## Maximum shift of a host atom, density of states near the Fermi level and defect formation energy of copper vacancies

The maximum shift of a host atom, density of states near the Fermi level and defect formation energy of 9 copper vacancies are collected here. Each value is the result of a calculation with PBEsol in the unnamed plane-wave code.

\begin{tabular}{lrrrrr}
\hline
crystal & crystal structure & defect & max. shift of a host atom (Å) & DOS within 0.4 eV of the Fermi level (states/eV per atom) & defect formation energy (eV) \\
\hline
FeCu2Se2S & P3m1 & Cu vacancy (next to 3 S), cell of 35 atoms & 0.176 & 0.562 & 0.943 \\
In2CuO4 & spinel & Cu vacancy, cell of 27 atoms & 0.173 & 0.576 & 2.987 \\
AlCu6Sn & Pmm2 & Cu vacancy (site 1 of 4), cell of 31 atoms & 0.153 & 0.304 & 0.763 \\
Cu3SbTe4 & I-42m & Cu vacancy (site 1 of 2), cell of 39 atoms & 0.128 & 0.431 & 0.341 \\
Cu3AsS4 & P-43m & Cu vacancy, cell of 31 atoms & 0.125 & 0.458 & 0.886 \\
NaCu2 & cubic Laves & Cu vacancy, cell of 47 atoms & 0.112 & 0.272 & 0.825 \\
AlNiCu2 & F-43m & Cu vacancy (next to 4 Cu and 4 Ni), cell of 31 atoms & 0.105 & 0.428 & 1.322 \\
In3Cu8Sn & R3m & Cu vacancy (site 1 of 4), cell of 35 atoms & 0.066 & 0.257 & 0.863 \\
Ni2Cu7 & P-31m & Cu vacancy (next to 10 Cu and 2 Ni), cell of 26 atoms & 0.039 & 0.617 & 1.349 \\
\hline
\end{tabular}

The density of states near the Fermi level ranges from 0.257 states/eV per atom for the Cu vacancy in In3Cu8Sn to 0.617 states/eV per atom for the Cu vacancy in Ni2Cu7. As a rule here, the density of states near the Fermi level is higher in crystals whose defect formation energy is higher. The Cu vacancy in In3Cu8Sn and the Cu vacancy in Cu3SbTe4 go against this. Although the Cu vacancy in In3Cu8Sn has the higher defect formation energy of the two (0.863 eV and 0.341 eV), its density of states near the Fermi level of 0.257 states/eV per atom is lower than the 0.431 states/eV per atom of the Cu vacancy in Cu3SbTe4. The tendency also fails for the Cu vacancy in AlNiCu2 and the Cu vacancy in Cu3AsS4. With 1.322 eV against 0.886 eV, the Cu vacancy in AlNiCu2 has the higher defect formation energy, but its density of states near the Fermi level is lower: 0.428 states/eV per atom compared with 0.458 states/eV per atom for the Cu vacancy in Cu3AsS4. Defect energies are for neutral defects, with atoms exchanged with the pure elements.